## Tin vacancies: maximum gap near the Fermi level, defect formation energy and outward shift of the neighbours

Calculations with r2SCAN in VASP 6.6.1 gave the maximum gap near the Fermi level, defect formation energy and outward shift of the neighbours of 11 tin vacancies. The table shows the results.

| crystal | crystal structure | defect | max. gap near the Fermi level (eV) | defect formation energy (eV) | mean outward shift of neighbours (Å) |
|---|---|---|---|---|---|
| HfSiSn2O8 | Immm | Sn vacancy, cell of 23 atoms | 1.46 | 11.369 | 0.172 |
| SnC | zinc blende | Sn vacancy, cell of 31 atoms | 0.43 | 7.224 | 0.254 |
| Sn2SeS3 | Imm2 | Sn vacancy (next to 4 S and 2 Se), cell of 23 atoms | 0.39 | 4.026 | 0.042 |
| Cu2ZnSnS4 | I-4 | Sn vacancy, cell of 31 atoms | 0.56 | 3.406 | -0.063 |
| KSnP | P6_3mc | Sn vacancy, cell of 23 atoms | 0.62 | 2.793 | -0.113 |
| HfSn3S8 | R-3m | Sn vacancy, cell of 23 atoms | 1.22 | 2.778 | -0.186 |
| ZrSnSe2S2 | P-4 | Sn vacancy (next to 4 Se), cell of 23 atoms | 0.90 | 2.728 | -0.827 |
| TiSn3S8 | R-3m | Sn vacancy, cell of 23 atoms | 1.16 | 2.304 | -0.168 |
| Sn4PbTe5 | I4/mmm | Sn vacancy (site 2 of 2), cell of 29 atoms | 0.47 | 1.081 | -0.002 |
| GeSnSeS | R3m | Sn vacancy, cell of 27 atoms | 0.47 | 0.642 | 0.141 |
| Sn3TeSeS | P3m1 | Sn vacancy (next to 3 S and 3 Se), cell of 23 atoms | 0.42 | 0.444 | 0.201 |

In this set, the defect formation energy does not follow the maximum gap near the Fermi level in any clear way. Among these crystals, 7 contain sulfur. Their mean defect formation energy is 2.333 eV. For the rest it is 5.617 eV. The energies are for neutral defects. Atoms are taken from or given to the pure elements.